# Summary of density, mean nearest-neighbour distance and bulk modulus for crystals of space group Imm2

The following table gives density, mean nearest-neighbour distance and bulk modulus for 9 crystals of space group Imm2. These are calculated values, obtained with the unnamed code at the r2SCAN level.

| crystal | density (g/cm³) | mean nearest-neighbour distance (Å) | bulk modulus (GPa) |
|---|---|---|---|
| VWN2 | 11.6 | 2.112 | 379 |
| SiGe | 3.9 | 2.390 | 85 |
| In5AsP3N | 5.3 | 2.467 | 75 |
| Cu2SiTe3 | 5.7 | 2.537 | 58 |
| Cd3SeS2 | 5.0 | 2.562 | 57 |
| In2AuSb3 | 6.6 | 2.726 | 47 |
| TaNbSb2 | 10.1 | 2.791 | 139 |
| Na2LiLu3Rh3Sb3 | 9.4 | 2.847 | 100 |
| Ag7AuSn | 11.0 | 2.895 | 101 |

On the whole, crystals with a higher density also have a higher bulk modulus. In2AuSb3 and SiGe are an exception: the density of In2AuSb3 is higher (6.6 g/cm³ against 3.9 g/cm³), but its bulk modulus of 47 GPa is lower than that of SiGe (85 GPa). At the top of the range for bulk modulus is VWN2, with 379 GPa. At the bottom is In2AuSb3, with 47 GPa.